# Crystals with the cubic Laves structure that contain tungsten: mean nearest-neighbour distances

This table gives calculated mean nearest-neighbour distances for 6 crystals with the cubic Laves structure that contain tungsten. The method is r2SCAN, and the calculations were done in VASP. The mean atomic mass is not a calculated result. It follows from the chemical formula.

| crystal | mean nearest-neighbour distance (Å) | mean atomic mass (u) |
|---|---|---|
| V2W | 2.61 | 95 |
| Ru2W | 2.64 | 129 |
| MgW2 | 2.83 | 131 |
| ZrW2 | 2.85 | 153 |
| NbW2 | 2.80 | 154 |
| HfW2 | 2.84 | 182 |

Crystals with a higher mean atomic mass tend to have a larger mean nearest-neighbour distance as well. Compare NbW2 with MgW2. With 154 u against 131 u, NbW2 has the higher mean atomic mass. Its mean nearest-neighbour distance, however, is smaller, at 2.80 Å against 2.83 Å.